Computed density and transverse speed of sound for a set of crystals of space group P31m

This table gives density and transverse speed of sound for 10 crystals of space group P31m. The values are not measured. They were calculated with MACE-MPA-0, using MACE.

| crystal | density (g/cm³) | transverse speed of sound (km/s) |
|---|---|---|
| Al2Ga3InP3N3 | 4.4 | 3.2 |
| Eu3Zn6As5P | 6.4 | 2.2 |
| Al3Ga2InAs6 | 4.4 | 2.6 |
| Sc2AlGa3N6 | 4.6 | 3.8 |
| Zn2Be3CdTe3Se3 | 5.1 | 2.4 |
| Al2GaIn3Sb6 | 5.0 | 2.0 |
| Zn3Be3Te2Se3S | 4.7 | 2.5 |
| Zn3Be3TeSe3S2 | 4.4 | 2.8 |
| NiBi2 | 10.6 | 1.1 |
| GeSn6C5 | 6.5 | 2.6 |

In general, the density is lower where the transverse speed of sound is higher, although there are exceptions. GeSn6C5 and Al2GaIn3Sb6 do not follow this tendency. GeSn6C5 has the higher transverse speed of sound (2.6 km/s against 2.0 km/s), but its density is higher (6.5 g/cm³ against 5.0 g/cm³). The mean density is 4.6 g/cm³ for the 4 crystals that contain gallium and 6.3 g/cm³ for the crystals that do not.